# Band gap and formation energy for a set of crystals of space group P-42m that contain oxygen

Below are 8 crystals of space group P-42m that contain oxygen. Their band gap and formation energy come from r2SCAN calculations run in GPAW. The mean atomic mass is read off the formula, so it does not depend on the calculations.

| crystal | band gap (eV) | formation energy (eV/atom) | mean atomic mass (u) |
|---|---|---|---|
| NaAgO | 1.0 | −0.67 | 48.95 |
| ZrHf2MoO8 | 1.9 | −3.29 | 56.01 |
| ZrTi3O8 | 2.9 | −3.32 | 30.23 |
| ZrHf2TiO8 | 3.9 | −3.64 | 52.01 |
| Ba3CaZr4O12 | 4.0 | −3.56 | 50.45 |
| BaCa3Zr4O12 | 4.3 | −3.53 | 40.72 |
| Zr3HfO8 | 4.8 | −3.75 | 48.35 |
| ZrHf3O8 | 5.0 | −3.75 | 62.89 |

Of the crystals in the table, ZrHf3O8 has the largest band gap, 5.0 eV, and NaAgO the smallest, 1.0 eV. In most cases a crystal whose band gap is larger than another's has a formation energy that is lower. Compare BaCa3Zr4O12 and ZrHf2TiO8: the band gap is 4.3 eV for BaCa3Zr4O12 and 3.9 eV for ZrHf2TiO8, while the formation energy is −3.53 eV/atom and −3.64 eV/atom. So here the larger band gap goes with the higher formation energy. A calculation of this type cannot show that a crystal can be made. Several of the crystals here are so far only on paper.